The table lists 7 crystals of two elements with their density of states near the Fermi level and density. We calculate all values with vdW-DF-C09 in SIESTA.

| crystal | DOS within 0.2 eV of the Fermi level (states/eV per atom) | density (g/cm³) |
|---|---|---|
| PtIr7 (Cmmm) | 0.99 | 22.385 |
| VRh3 (Cu3Au type) | 0.59 | 11.183 |
| VRu3 (Cu3Au type) | 1.16 | 10.999 |
| VZn3 (Cu3Au type) | 0.46 | 7.781 |
| LaTe3 (Cmcm) | 0.27 | 6.846 |
| YGa2 (P6/mmm) | 0.44 | 6.204 |
| Ge5Sn3 (R3m) | 0.12 | 5.317 |

The density ranges from 5.317 g/cm³ for Ge5Sn3 to 22.385 g/cm³ for PtIr7. Crystals with a higher density mostly have a higher density of states near the Fermi level as well. An exception is PtIr7 against VRu3: PtIr7 has the higher density of the two (22.385 g/cm³ against 10.999 g/cm³), yet its density of states near the Fermi level of 0.99 states/eV per atom is lower than that of VRu3 (1.16 states/eV per atom). Compare VRh3 with VRu3. The density is almost equal (11.183 g/cm³ and 10.999 g/cm³). The density of states near the Fermi level is not (0.59 states/eV per atom and 1.16 states/eV per atom).